### Distance to the site's neighbours, substitution energy, density of states near the Fermi level and change in volume per atom of phosphorus-doped crystals that contain carbon

The table lists the distance to the site's neighbours, substitution energy, density of states near the Fermi level and change in volume per atom of 9 phosphorus-doped crystals that contain carbon. We calculate all values with PBEsol in the unnamed code.

| crystal | crystal structure | defect | mean distance to neighbours (Å) | substitution energy (eV) | DOS within 0.4 eV of the Fermi level (states/eV per atom) | change in volume (%) |
|---|---|---|---|---|---|---|
| Mo6C5 | C2/m | P-doped, cell of 33 atoms | 2.367 | 0.90 | 0.581 | 3.6 |
| Ta3CN2 | Cm | P-doped, cell of 36 atoms | 2.356 | 2.81 | 0.419 | 2.7 |
| TaMoCN | P-6m2 | P-doped, cell of 32 atoms | 2.344 | 1.75 | 0.525 | 3.1 |
| Ta2W2CN3 | P3m1 | P-doped, cell of 32 atoms | 2.311 | 1.57 | 0.228 | 2.8 |
| Nb2C | CdI2 type | P-doped, −1% biaxial strain in the (0001) plane, cell of 27 atoms | 2.307 | 1.37 | 0.486 | 1.1 |
| Ti4NbAl2C3 | R3m | P-doped, cell of 40 atoms | 2.286 | 1.52 | 0.375 | 2.1 |
| Si3GeC2 | Cmc2_1 | P-doped, cell of 24 atoms | 2.272 | −0.53 | 0.185 | −0.9 |
| NbSi5C6 | P3m1 | P-doped, cell of 48 atoms | 2.160 | 1.42 | 0.219 | 2.4 |
| YC2 | I4/mmm | P-doped, cell of 24 atoms | 1.692 | 0.40 | 0.255 | 2.7 |

- P-doped Mo6C5 has the highest density of states near the Fermi level in the table (0.581 states/eV per atom), and P-doped Si3GeC2 has the lowest density of states near the Fermi level (0.185 states/eV per atom).
- Crystals with a larger distance to the site's neighbours tend to have a higher density of states near the Fermi level as well.
- The trend breaks for P-doped Ta2W2CN3 and P-doped Ti4NbAl2C3. Although the distance to the site's neighbours of P-doped Ta2W2CN3 is larger (2.311 Å, compared with 2.286 Å for P-doped Ti4NbAl2C3), the density of states near the Fermi level of P-doped Ta2W2CN3 is lower (0.228 states/eV per atom, compared with 0.375 states/eV per atom).
- The same happens with P-doped Si3GeC2 and P-doped YC2. P-doped Si3GeC2 has the larger distance to the site's neighbours, at 2.272 Å compared with 1.692 Å for P-doped YC2, but its density of states near the Fermi level is lower, at 0.185 states/eV per atom against 0.255 states/eV per atom.